### Band gap, electron affinity and ionisation energy computed for films that contain carbon

The table lists the band gap, electron affinity and ionisation energy of 8 films that contain carbon, as calculated with PBE in GPAW 26.7.0.

\begin{tabular}{lrrrrr}
\hline
crystal & crystal structure & film & band gap (eV) & electron affinity (eV) & ionisation energy (eV) \\
\hline
K2PdC2(11-20) & P-3m1 & 10.4 Å & 1.15 & 1.47 & 2.6 \\
ZrSiC2(11-20) & R3m & 6.6 Å & 0.71 & 2.87 & 3.6 \\
TiSiC2(11-20) & R3m & 8.0 Å & 0.67 & 3.56 & 4.2 \\
ZnGeSeC(11-20) & R3m & 5.3 Å & 0.32 & 4.33 & 4.7 \\
TiSi3C4(11-20) & P3m1 & 7.8 Å & 0.80 & 3.88 & 4.7 \\
Si2C(100) & Imm2 & 6.5 Å & 0.34 & 4.84 & 5.2 \\
CsCSN(100) & – & 8 Å, S at the surface & 4.01 & 1.42 & 5.4 \\
PbCO3(001) & Pnma & 17.1 Å & 3.24 & 2.67 & 5.9 \\
\hline
\end{tabular}

CsCSN(100) has the largest band gap of the table, 4.01 eV, and ZnGeSeC(11-20) the smallest, 0.32 eV. The electron affinity mostly decreases as the band gap increases. This does not hold for TiSi3C4(11-20) and ZrSiC2(11-20). The band gap of TiSi3C4(11-20) is larger, 0.80 eV against 0.71 eV, while its electron affinity is larger, 3.88 eV against 2.87 eV. A mean band gap of 0.63 eV is found for the 4 crystals that contain silicon, compared with 2.18 eV for the rest.